For 6 crystals that contain indium we have calculated the electronic permittivity, mean nearest-neighbour distance and formation energy with PBEsol, using VASP, and the results are collected in the following table. The mean atomic mass needs no calculation of this kind, since the formula determines it.

```
crystal     structure  electronic relative permittivity  mean nearest-neighbour distance (Å)  formation energy (eV/atom)  mean atomic mass (u)
YInO3             R3c                               4.5                                2.154                      -2.642                  50.3
La2AlInO6         R-3                               4.8                                2.028                      -2.988                  51.6
Al3InN4          Pmmm                               6.1                                2.051                      -0.859                  31.5
Sc2Al2InN5       Imm2                               8.1                                2.112                      -1.251                  32.9
Ga3InS4            Pm                               9.3                                2.355                      -0.571                  56.5
CaIn2Te4          I-4                               9.3                                2.845                      -0.570                 111.4
```

The largest mean nearest-neighbour distance in the table belongs to CaIn2Te4 (2.845 Å), the smallest to La2AlInO6 (2.028 Å). A higher formation energy mostly goes together with a larger mean nearest-neighbour distance in this table, although some crystals depart from this. Exceptions exist, and Al3InN4 and YInO3 provide one. Although Al3InN4 has the higher formation energy of the two, -0.859 eV/atom against -2.642 eV/atom, its mean nearest-neighbour distance of 2.051 Å is smaller than that of YInO3, 2.154 Å. In formation energy, Ga3InS4 and CaIn2Te4 are almost alike, at -0.571 eV/atom and -0.570 eV/atom. In mean nearest-neighbour distance they are not: Ga3InS4 has 2.355 Å, CaIn2Te4 has 2.845 Å.